Each of the 6 sheets that contain tellurium below appears with its energy above the bulk and minimum direct gap. The values come from calculations with r2SCAN+D3(BJ) in GPAW.

<table>
<tr><th>crystal</th><th>form</th><th>energy above the bulk (J/m²)</th><th>minimum direct gap (eV)</th></tr>
<tr><td>Ga3In3Te2Se4</td><td>2 layers</td><td>0.254</td><td>1.465</td></tr>
<tr><td>Sn3TeSe8</td><td>2 layers</td><td>0.292</td><td>1.081</td></tr>
<tr><td>In2Te5</td><td>single layer</td><td>0.297</td><td>1.590</td></tr>
<tr><td>BiSb3Te3S3</td><td>2 layers</td><td>0.304</td><td>0.533</td></tr>
<tr><td>Bi2Te3</td><td>single layer</td><td>0.315</td><td>1.491</td></tr>
<tr><td>Sc2BiSbTe6</td><td>single layer</td><td>0.392</td><td>1.349</td></tr>
</table>

The energy above the bulk ranges from 0.254 J/m² for Ga3In3Te2Se4 to 0.392 J/m² for Sc2BiSbTe6. Across the table, the minimum direct gap and the energy above the bulk appear unrelated. Averaged over the 3 crystals that contain bismuth, the energy above the bulk comes to 0.337 J/m², compared with 0.281 J/m² for the rest.